For 15 crystals that contain boron, the table gives Grüneisen parameter, transverse speed of sound and volume per atom. Everything in it was computed with PET-OMAD-S in UPET.

| crystal | Grüneisen parameter at 300 K | transverse speed of sound (km/s) | volume per atom (Å³) |
|---|---|---|---|
| Ga2BSbAs2 (I-4m2) | 0.9 | 2.64 | 21.00 |
| Ga2BP3 (P3m1) | 0.6 | 3.82 | 17.07 |
| Ga2BAs3 (P3m1) | 0.8 | 2.95 | 19.55 |
| B3P2N (Imm2) | 0.8 | 7.28 | 9.52 |
| Hf3TiB8 (P6/mmm) | 1.4 | 4.66 | 9.44 |
| Sc3PbB (Pm-3m) | 1.3 | 3.39 | 19.83 |
| Nb2BAs (P6_3/mmc) | 1.4 | 3.82 | 14.61 |
| YZr3B8 (P6/mmm) | 1.3 | 5.72 | 10.47 |
| RuB2 (Fddd) | 1.0 | 4.81 | 8.75 |
| ScHfB4 (Pmmm) | 1.0 | 5.15 | 9.77 |
| ZrHf2B6 (R-3m) | 1.2 | 4.65 | 9.87 |
| Al2BP3 (P3m1) | 0.5 | 4.54 | 17.38 |
| Zr2AlB6 (R-3m) | 1.2 | 5.80 | 9.65 |
| NbB (Cmcm) | 1.5 | 4.66 | 11.24 |
| YScB4 (Pmmm) | 1.3 | 5.91 | 10.87 |

The largest Grüneisen parameter here belongs to NbB, at 1.5. The smallest Grüneisen parameter belongs to Al2BP3, at 0.5. I don't see any clear relation between the volume per atom and the Grüneisen parameter in this table. For the 3 crystals that contain phosphorus, the mean Grüneisen parameter is 0.6. For all the others it is 1.2. With 19.55 Å³ and 19.83 Å³, Ga2BAs3 and Sc3PbB are almost level in volume per atom. Their Grüneisen parameter is another matter: 0.8 against 1.3.